Crystals of space group R3m and their volume per atom, density and minimum direct gap

Calculations with PBEsol in Quantum ESPRESSO 7.5 provided the volume per atom, density and minimum direct gap for the 13 crystals of space group R3m in the following table.

| crystal | volume per atom (Å³) | density (g/cm³) | minimum direct gap (eV) |
|---|---|---|---|
| Cd4HgTe5 | 34.4 | 6.210 | 0.178 |
| In7AsP6 | 25.7 | 4.909 | 0.254 |
| Zn3Hg2SeS4 | 22.2 | 6.030 | 0.403 |
| Al3B2As3P2 | 18.1 | 3.570 | 0.443 |
| GaIn3P4 | 24.1 | 4.636 | 0.485 |
| Tl3AsS3 | 25.5 | 7.304 | 0.668 |
| Y2GaInN4 | 12.6 | 6.875 | 1.167 |
| B5Sb2AsP2 | 14.4 | 4.999 | 1.334 |
| B5Sb2P3 | 14.0 | 4.636 | 1.367 |
| Mg2TeS | 27.5 | 3.143 | 1.380 |
| Sc2ZnO4 | 12.1 | 4.301 | 2.975 |
| MgO | 11.9 | 2.811 | 3.445 |
| LiMg5O3F5 | 11.1 | 2.909 | 3.970 |

Across the table, volume per atom and minimum direct gap tend to move in opposite directions: where the volume per atom is larger, the minimum direct gap is mostly smaller. This does not hold for Mg2TeS and Al3B2As3P2. The volume per atom of Mg2TeS is larger (27.5 Å³ against 18.1 Å³), while its minimum direct gap is larger (1.380 eV against 0.443 eV). Of all entries, LiMg5O3F5 has the largest minimum direct gap (3.970 eV) and Cd4HgTe5 the smallest (0.178 eV).